The following table holds calculated substitution energy and maximum gap near the Fermi level for 10 bismuth-doped crystals. The calculations used PBE and were run in Quantum ESPRESSO 7.5.

```
crystal,crystal structure,defect,substitution energy (eV),max. gap near the Fermi level (eV)
KMgF3,cubic perovskite,"Bi-doped, cell of 35 atoms",7.42,4.8
MgAlGaO4,Imma,"Bi-doped, cell of 28 atoms",7.15,2.2
SrZrO3,Imma,"Bi-doped, cell of 30 atoms",8.11,2.0
TiGeO4,Pnc2,"Bi-doped, cell of 24 atoms",7.45,1.0
ZnCdSnO4,Pmma,"Bi-doped, cell of 28 atoms",2.12,0.7
Si3N4,Fd-3m,"Bi-doped, cell of 28 atoms",9.54,0.5
Si3GeSn2N8,Pm,"Bi-doped, cell of 28 atoms",5.95,0.4
Si3Ge2,R-3m,"Bi-doped, cell of 30 atoms",1.58,0.3
PbSe,rock salt,"Bi-doped, cell of 32 atoms",0.87,0.3
CdHgTeS,P2,"Bi-doped, cell of 24 atoms",1.05,0.2
```

The substitution energy ranges from 0.87 eV for Bi-doped PbSe to 9.54 eV for Bi-doped Si3N4. In most cases, where the substitution energy is higher, the maximum gap near the Fermi level is larger too. Bi-doped Si3N4 and Bi-doped MgAlGaO4 depart from this pattern. The substitution energy is higher for Bi-doped Si3N4 (9.54 eV) than for Bi-doped MgAlGaO4 (7.15 eV), yet the maximum gap near the Fermi level of Bi-doped Si3N4, at 0.5 eV, is smaller than the 2.2 eV found for Bi-doped MgAlGaO4. The comparison of Bi-doped SrZrO3 with Bi-doped KMgF3 gives one more exception. The substitution energy is higher for Bi-doped SrZrO3 (8.11 eV) than for Bi-doped KMgF3 (7.42 eV), whereas Bi-doped SrZrO3's maximum gap near the Fermi level of 2.0 eV is smaller than the 4.8 eV found for Bi-doped KMgF3. Bi-doped KMgF3 and Bi-doped TiGeO4 have nearly the same substitution energy, 7.42 eV and 7.45 eV, but clearly different maximum gap near the Fermi level: 4.8 eV against 1.0 eV. The defect energies apply to neutral defects, with atoms exchanged with the pure elements.